For 19 crystals of four elements, the table gives the maximum zone-centre phonon frequency without LO shift, shear modulus and bulk modulus that MACE 0.3.16 yields at the MACE-MPA-0 level.

```json
[
  {"crystal": "SrCaAg4O4", "structure": "C2", "max. phonon at Γ, no LO shift (cm⁻¹)": 498.3, "shear modulus (GPa)": 8, "bulk modulus (GPa)": 34.14},
  {"crystal": "K2La2Sb2O", "structure": "Imm2", "max. phonon at Γ, no LO shift (cm⁻¹)": 335.5, "shear modulus (GPa)": 17, "bulk modulus (GPa)": 35.06},
  {"crystal": "BeHg2SeS2", "structure": "P3m1", "max. phonon at Γ, no LO shift (cm⁻¹)": 559.7, "shear modulus (GPa)": 14, "bulk modulus (GPa)": 51.67},
  {"crystal": "LaCeTeO2", "structure": "I4mm", "max. phonon at Γ, no LO shift (cm⁻¹)": 378.0, "shear modulus (GPa)": 40, "bulk modulus (GPa)": 63.68},
  {"crystal": "LaGaInCo", "structure": "Cmmm", "max. phonon at Γ, no LO shift (cm⁻¹)": 213.8, "shear modulus (GPa)": 32, "bulk modulus (GPa)": 65.40},
  {"crystal": "ScAgSO", "structure": "P3m1", "max. phonon at Γ, no LO shift (cm⁻¹)": 397.3, "shear modulus (GPa)": 16, "bulk modulus (GPa)": 71.28},
  {"crystal": "Sc2Ga4FeGe2", "structure": "I4/mmm", "max. phonon at Γ, no LO shift (cm⁻¹)": 274.2, "shear modulus (GPa)": 43, "bulk modulus (GPa)": 88.25},
  {"crystal": "Ba2RuPbO6", "structure": "C2/m", "max. phonon at Γ, no LO shift (cm⁻¹)": 509.1, "shear modulus (GPa)": 47, "bulk modulus (GPa)": 96.37},
  {"crystal": "Y2ZrSiO7", "structure": "Cm", "max. phonon at Γ, no LO shift (cm⁻¹)": 891.4, "shear modulus (GPa)": 38, "bulk modulus (GPa)": 101.32},
  {"crystal": "Ba2RuSnO6", "structure": "C2/m", "max. phonon at Γ, no LO shift (cm⁻¹)": 564.8, "shear modulus (GPa)": 56, "bulk modulus (GPa)": 117.79},
  {"crystal": "Hf3Ti3Al2Ni", "structure": "Amm2", "max. phonon at Γ, no LO shift (cm⁻¹)": 280.2, "shear modulus (GPa)": 55, "bulk modulus (GPa)": 123.67},
  {"crystal": "Ga4CdSnO8", "structure": "F-43m", "max. phonon at Γ, no LO shift (cm⁻¹)": 604.4, "shear modulus (GPa)": 20, "bulk modulus (GPa)": 126.08},
  {"crystal": "SrAl2PbO6", "structure": "P4/mmm", "max. phonon at Γ, no LO shift (cm⁻¹)": 575.9, "shear modulus (GPa)": 59, "bulk modulus (GPa)": 128.95},
  {"crystal": "MgZnSnO4", "structure": "Pmma", "max. phonon at Γ, no LO shift (cm⁻¹)": 681.9, "shear modulus (GPa)": 54, "bulk modulus (GPa)": 135.25},
  {"crystal": "ScIn2BiO6", "structure": "P-3m1", "max. phonon at Γ, no LO shift (cm⁻¹)": 577.3, "shear modulus (GPa)": 47, "bulk modulus (GPa)": 139.32},
  {"crystal": "SrNbAl2O6", "structure": "P-3m1", "max. phonon at Γ, no LO shift (cm⁻¹)": 921.5, "shear modulus (GPa)": 53, "bulk modulus (GPa)": 142.76},
  {"crystal": "TiTaNi2Si4", "structure": "P2/m", "max. phonon at Γ, no LO shift (cm⁻¹)": 381.8, "shear modulus (GPa)": 70, "bulk modulus (GPa)": 162.73},
  {"crystal": "CoNiIrSi6", "structure": "P3m1", "max. phonon at Γ, no LO shift (cm⁻¹)": 360.0, "shear modulus (GPa)": 44, "bulk modulus (GPa)": 174.70},
  {"crystal": "NbNiWMo", "structure": "F-43m", "max. phonon at Γ, no LO shift (cm⁻¹)": 185.4, "shear modulus (GPa)": 42, "bulk modulus (GPa)": 233.10}
]
```

The bulk modulus ranges from 34.14 GPa for SrCaAg4O4 to 233.10 GPa for NbNiWMo. A higher shear modulus tends to go with a higher bulk modulus in this set. An exception is Ba2RuSnO6, whose shear modulus of 56 GPa is higher than that of NbNiWMo (42 GPa), while its bulk modulus, 117.79 GPa, is lower than that of NbNiWMo, 233.10 GPa. The comparison of Sc2Ga4FeGe2 with Ga4CdSnO8 gives a further exception. With 43 GPa against 20 GPa, Sc2Ga4FeGe2 has the higher shear modulus, while its bulk modulus of 88.25 GPa is lower than the 126.08 GPa of Ga4CdSnO8. Averaged over the 4 crystals that contain nickel, the bulk modulus comes to 173.55 GPa, against 93.15 GPa for the rest.